### Results for point defects in crystals that contain tin: maximum shift of a host atom, defect formation energy, maximum gap near the Fermi level and outward shift of the neighbours

For 8 point defects in crystals that contain tin, the table gives the maximum shift of a host atom, defect formation energy, maximum gap near the Fermi level and outward shift of the neighbours. These are calculated values, obtained with PBEsol in VASP.

| crystal | crystal structure | defect | max. shift of a host atom (Å) | defect formation energy (eV) | max. gap near the Fermi level (eV) | mean outward shift of neighbours (Å) |
|---|---|---|---|---|---|---|
| TiCd2SnO6 | R3 | Ti vacancy, cell of 39 atoms | 0.27 | 15.138 | 1.77 | 0.228 |
| SiGe3Sn2N8 | Pm | Ge vacancy (site 3 of 3), cell of 27 atoms | 0.53 | 9.192 | 0.22 | 0.013 |
| HfSn3O8 | Pmmm | O vacancy (site 2 of 4), cell of 23 atoms | 0.06 | 4.222 | 0.87 | -0.058 |
| Si4SnC5 | R3m | Sn-on-Si antisite (site 3 of 4), cell of 40 atoms | 0.21 | 2.642 | 0.77 | 0.176 |
| Si3GeSn2N8 | Pm | Ge-on-Si antisite (site 2 of 3), cell of 28 atoms | 0.10 | 2.104 | 1.81 | 0.083 |
| TiSnPb2O6 | R3m | Sn-on-Pb antisite (site 1 of 2), cell of 30 atoms | 0.06 | 0.271 | 2.13 | -0.046 |
| SiGeSn2O8 | I-4 | Si-on-Sn antisite (4-fold site), cell of 24 atoms | 0.36 | -1.038 | 1.28 | -0.266 |
| Si2GeSnC4 | Pm | Ge-on-Sn antisite, cell of 32 atoms | 0.13 | -1.440 | 1.04 | -0.129 |

The defect formation energy and the outward shift of the neighbours tend to move in the same direction here, so crystals with a higher defect formation energy generally have a larger outward shift of the neighbours. The trend does not hold for the Ge vacancy in SiGe3Sn2N8 and the Sn-on-Si antisite in Si4SnC5. With 9.192 eV against 2.642 eV, the Ge vacancy in SiGe3Sn2N8 has the higher defect formation energy, and still its outward shift of the neighbours, at 0.013 Å, is smaller than that of the Sn-on-Si antisite in Si4SnC5, at 0.176 Å. The defect formation energy spans from -1.440 eV for the Ge-on-Sn antisite in Si2GeSnC4 to 15.138 eV for the Ti vacancy in TiCd2SnO6.